Listed below are 10 crystals that contain iron together with their mean nearest-neighbour distance, net spin moment per atom and density of states near the Fermi level. The values come from r2SCAN+rVV10 calculations performed in the unnamed plane-wave code. The mean atomic mass column follows from the formula of each crystal and is included for reference.

```
crystal             mean nearest-neighbour distance (Å)  net moment per atom (μB)  DOS within 0.2 eV of the Fermi level (states/eV per atom)  mean atomic mass (u)
Ga2Fe2O5 (P-3m1)                                  1.932                      0.91                                                        0.3                    37
SrLaFe2O5 (P4/mmm)                                2.117                      0.96                                                        0.2                    46
In2FeF4 (I4/mmm)                                  2.246                      0.57                                                        0.5                    52
MnFe4Co3 (Im-3m)                                  2.458                      2.41                                                        0.4                    57
Fe4Co3Ni (Im-3m)                                  2.450                      2.29                                                        0.8                    57
Fe4Co3Pd (Im-3m)                                  2.500                      2.28                                                        0.7                    63
Fe4Co3Pt (Im-3m)                                  2.506                      2.30                                                        0.8                    74
MnFe3Co2Pt2 (Pmmm)                                2.555                      2.18                                                        0.6                    91
Ga2Fe2Te5 (P-3m1)                                 2.653                      0.81                                                        0.7                    99
FeIr3 (Cu3Au type)                                2.686                      0.90                                                        0.8                   158
```

The net spin moment per atom is largest for MnFe4Co3 and smallest for In2FeF4, with values of 2.41 μB and 0.57 μB respectively. The net spin moment per atom and the density of states near the Fermi level appear to be unrelated for the crystals considered here. Going down the group, the net spin moment per atom rises at some steps and falls at others (Fe4Co3Ni 2.29 μB, Fe4Co3Pd 2.28 μB, Fe4Co3Pt 2.30 μB).